**Overview of defect formation energy, outward shift of the neighbours and maximum shift of a host atom for point defects in crystals that contain phosphorus**

You'll find 13 point defects in crystals that contain phosphorus listed below together with their defect formation energy, outward shift of the neighbours and maximum shift of a host atom, each calculated with r2SCAN using VASP 6.6.1.

| crystal | crystal structure | defect | defect formation energy (eV) | mean outward shift of neighbours (Å) | max. shift of a host atom (Å) |
|---|---|---|---|---|---|
| Ga2InP3 | P3m1 | P vacancy (next to 4 Ga), cell of 23 atoms | 3.55 | -0.09 | 0.42 |
| Al6As3PN2 | P31m | P-on-N antisite, cell of 36 atoms | 0.60 | 0.33 | 0.34 |
| Ga3In2Sb2P3 | R3m | P-on-Sb antisite (next to 3 Ga and 1 In), cell of 30 atoms | -0.50 | -0.20 | 0.27 |
| In2AsP | R3m | In-on-P antisite, cell of 28 atoms | 2.57 | 0.17 | 0.21 |
| InP | rock salt | In-on-P antisite, cell of 32 atoms | 0.25 | 0.19 | 0.19 |
| ZrRuP | P-62m | Ru-on-P antisite (next to 6 Ru and 3 Zr), cell of 27 atoms | 2.09 | 0.04 | 0.16 |
| B2PN | R3m | B-on-P antisite, cell of 28 atoms | 0.98 | -0.14 | 0.16 |
| CaZn2P2 | P-3m1 | Zn vacancy, cell of 29 atoms | 2.47 | 0.02 | 0.14 |
| WP | WC type | P-on-W antisite, cell of 36 atoms | 2.78 | 0.00 | 0.07 |
| AlGa4AsP4 | Cm | As-on-P antisite (site 1 of 4), cell of 30 atoms | 0.19 | 0.06 | 0.07 |
| Al2AsP | P3m1 | P-on-Al antisite (site 3 of 6), cell of 48 atoms | 3.06 | 0.05 | 0.06 |
| Ta2Nb4AsP5 | Cm | As-on-P antisite (site 2 of 5), cell of 36 atoms | 0.74 | 0.04 | 0.05 |
| ZrCuSiP | P4/nmm | P-on-Si antisite, cell of 32 atoms | -0.42 | 0.00 | 0.03 |

- The P-on-N antisite in Al6As3PN2 has the largest outward shift of the neighbours in the table, at 0.33 Å, and the P-on-Sb antisite in Ga3In2Sb2P3 the smallest, at -0.20 Å.
- The maximum shift of a host atom and the outward shift of the neighbours seem to vary quite independently of each other in these crystals.
- Averaged over the 5 crystals that contain arsenic, the outward shift of the neighbours is 0.13 Å. For the others it is -0.02 Å.